Crystals of space group P-3m1 that contain antimony: density of states near the Fermi level, density and volume per atom

Below you'll find density of states near the Fermi level, density and volume per atom of 6 crystals of space group P-3m1 that contain antimony, as calculated with r2SCAN in VASP. Unlike the other columns, the mean atomic mass follows from the formula alone.

```
crystal	DOS within 0.2 eV of the Fermi level (states/eV per atom)	density (g/cm³)	volume per atom (Å³)	mean atomic mass (u)
Nb2BiSbS4	0.20	6.198	21.59	81
Zn2CdSb2	0.23	6.696	24.14	97
SrCu2Sb2	0.46	6.158	24.71	92
YbIn2Sb2	0.52	6.902	31.09	129
Bi2SbSe3	0.55	7.873	27.30	129
AlIn2Sb3	0.56	6.452	26.67	104
```

Mostly, the crystals with a larger volume per atom also show a higher mean atomic mass. Compare SrCu2Sb2 with Zn2CdSb2: SrCu2Sb2 has the larger volume per atom, 24.71 Å³ against 24.14 Å³, while its mean atomic mass of 92 u is lower than the 97 u of Zn2CdSb2. Of all entries, YbIn2Sb2 shows the largest volume per atom, 31.09 Å³, and Nb2BiSbS4 the smallest, 21.59 Å³.